Below are 7 films with (11-20) faces with their surface energy, ionisation energy, mean nearest-neighbour distance and band gap. All values were calculated with r2SCAN using VASP.

| crystal | crystal structure | film | surface energy (J/m²) | ionisation energy (eV) | mean nearest-neighbour distance (Å) | band gap (eV) |
|---|---|---|---|---|---|---|
| GaAgO2(11-20) | R-3m | 6.0 Å | 1.05 | 5.52 | 1.933 | 1.21 |
| Rb2PdC2(11-20) | P-3m1 | 5.3 Å | 0.26 | 1.42 | 2.074 | 1.00 |
| CdZnS2(11-20) | P3m1 | 5.9 Å | 0.43 | 6.33 | 2.335 | 2.70 |
| Zn2TeS(11-20) | R3m | 8.1 Å | 0.26 | 5.74 | 2.366 | 2.33 |
| BaSrO2(11-20) | P-6m2 | 9.1 Å | 0.91 | 2.18 | 2.489 | 1.30 |
| SbAs(11-20) | R3m | 10.1 Å | 0.52 | 4.82 | 2.616 | 0.25 |
| ScCuTe2(11-20) | P3m1 | 4.2 Å | 0.35 | 5.25 | 2.617 | 1.31 |

Among these, CdZnS2(11-20) has the largest band gap (2.70 eV) and SbAs(11-20) has the smallest band gap (0.25 eV). On the whole, a higher ionisation energy goes along with a larger band gap in this table. Not every pair fits. The ionisation energy of GaAgO2(11-20) is higher than that of BaSrO2(11-20) (5.52 eV against 2.18 eV), and still the band gap of GaAgO2(11-20) is smaller (1.21 eV against 1.30 eV).